The table below holds 8 crystals that contain cadmium. Its columns give the shear modulus, density and Poisson's ratio. The values come from calculations with r2SCAN in VASP 6.6.1.

| crystal | shear modulus (GPa) | density (g/cm³) | Poisson's ratio |
|---|---|---|---|
| Mg3CdO4 (Pm-3m) | 96.44 | 4.9 | 0.25 |
| CdHgS2 (P-4m2) | 15.74 | 6.1 | 0.38 |
| In2CdSnP4 (I-42m) | 33.23 | 4.7 | 0.29 |
| MgCd (Pmma) | 24.59 | 5.4 | 0.29 |
| CdSnSb2 (I-42d) | 20.13 | 5.6 | 0.30 |
| CdSiSbAs (I2_12_12_1) | 28.97 | 5.2 | 0.29 |
| In2CdS4 (I-4) | 16.16 | 4.3 | 0.29 |
| CdHgS2 (P4/mmm) | 26.88 | 7.5 | 0.35 |

Crystals with a higher density mostly have a higher Poisson's ratio as well. This is a tendency, not a strict rule. Compare Mg3CdO4 with In2CdS4. The density of Mg3CdO4 is higher, 4.9 g/cm³ against 4.3 g/cm³. But the Poisson's ratio of Mg3CdO4 is lower, 0.25 against 0.29. The range of the density runs from 4.3 g/cm³ for In2CdS4 to 7.5 g/cm³ for CdHgS2 (P4/mmm).